### Crystals of three elements: calculated formation energy, elastic constant C33 and shear modulus

Listed below are the formation energy, elastic constant C33 and shear modulus of 14 crystals of three elements, as calculated using PBEsol and the VASP code.

<table>
<tr><th>crystal</th><th>structure</th><th>formation energy (eV/atom)</th><th>C33 (GPa)</th><th>shear modulus (GPa)</th></tr>
<tr><td>NiCu2Ag</td><td>P-3m1</td><td>0.13</td><td>267.3</td><td>55.64</td></tr>
<tr><td>LiAlC</td><td>P6_3/mmc</td><td>0.07</td><td>40.1</td><td>51.66</td></tr>
<tr><td>TiTaGe2</td><td>P4/mmm</td><td>-0.26</td><td>350.5</td><td>54.39</td></tr>
<tr><td>Ga2InP3</td><td>I-4m2</td><td>-0.32</td><td>120.3</td><td>43.91</td></tr>
<tr><td>Al5BiP4</td><td>I-4</td><td>-0.40</td><td>112.7</td><td>40.15</td></tr>
<tr><td>Al3NiCu</td><td>P-3m1</td><td>-0.42</td><td>294.1</td><td>86.38</td></tr>
<tr><td>AlCuSe2</td><td>I-42d</td><td>-0.61</td><td>98.5</td><td>29.48</td></tr>
<tr><td>GaAlN2</td><td>R-3m</td><td>-0.78</td><td>588.4</td><td>177.68</td></tr>
<tr><td>MgZnSe2</td><td>I-42d</td><td>-0.93</td><td>70.2</td><td>20.06</td></tr>
<tr><td>KHBr2</td><td>I4/mcm</td><td>-1.15</td><td>17.0</td><td>7.17</td></tr>
<tr><td>LiAsO3</td><td>R-3c</td><td>-1.39</td><td>77.0</td><td>25.05</td></tr>
<tr><td>K2CdCl4</td><td>I4/mmm</td><td>-1.60</td><td>43.3</td><td>9.09</td></tr>
<tr><td>MgAs2O6</td><td>P4_2/mnm</td><td>-1.63</td><td>461.7</td><td>108.83</td></tr>
<tr><td>YAlO3</td><td>P3m1</td><td>-3.11</td><td>77.6</td><td>34.31</td></tr>
</table>

The highest shear modulus in the table is that of GaAlN2, at 177.68 GPa, whereas KHBr2, at 7.17 GPa, has the lowest. In general, a higher shear modulus is accompanied by a higher elastic constant C33. An exception is LiAlC: its shear modulus (51.66 GPa) is higher than that of AlCuSe2 (29.48 GPa), yet its elastic constant C33 (40.1 GPa) is lower than that of AlCuSe2 (98.5 GPa).